In this example, GPAW 26.7.0 and PBEsol were used to calculate the lattice parameter c, formation energy and band gap for 8 crystals of space group R3 that contain hydrogen, and the results are collected in the table below.

```
crystal         c (Å)  formation energy (eV/atom)  band gap (eV)
CsKSnH6O6      11.951                     -1.4000            3.5
CsKGeH6O6      11.749                     -1.3903            3.8
CsKPbH6O6      12.242                     -1.2345            2.1
Sr2CaGa3Ge3H3  14.473                     -0.5005            0.4
Sr3Ga3SiGe2H3  14.610                     -0.4963            0.4
SrCa2Ga3Ge3H3  14.255                     -0.4830            0.3
Sr3Ga3Si2GeH3  14.585                     -0.4726            0.3
Sr2Al3Ge3PbH3  14.657                     -0.3027            0.3
```

The largest lattice parameter c belongs to Sr2Al3Ge3PbH3, at 14.657 Å. At the other end sits CsKGeH6O6, whose lattice parameter c of 11.749 Å is the smallest in the table. Next, compare formation energy and lattice parameter c. In this table, a higher formation energy usually goes along with a larger lattice parameter c. Not every pair follows it. Compare CsKGeH6O6 and CsKSnH6O6: the formation energy of CsKGeH6O6 is -1.3903 eV/atom, that of CsKSnH6O6 is -1.4000 eV/atom, but for the lattice parameter c we find 11.749 Å for CsKGeH6O6 and 11.951 Å for CsKSnH6O6, so the lattice parameter c of CsKGeH6O6 is smaller. On average, the lattice parameter c is 11.981 Å for the 3 crystals that contain potassium and 14.516 Å for the remaining ones. Here is a series in which only one element moves down its group: CsKGeH6O6 11.749 Å, CsKSnH6O6 11.951 Å, CsKPbH6O6 12.242 Å. The lattice parameter c grows with each step.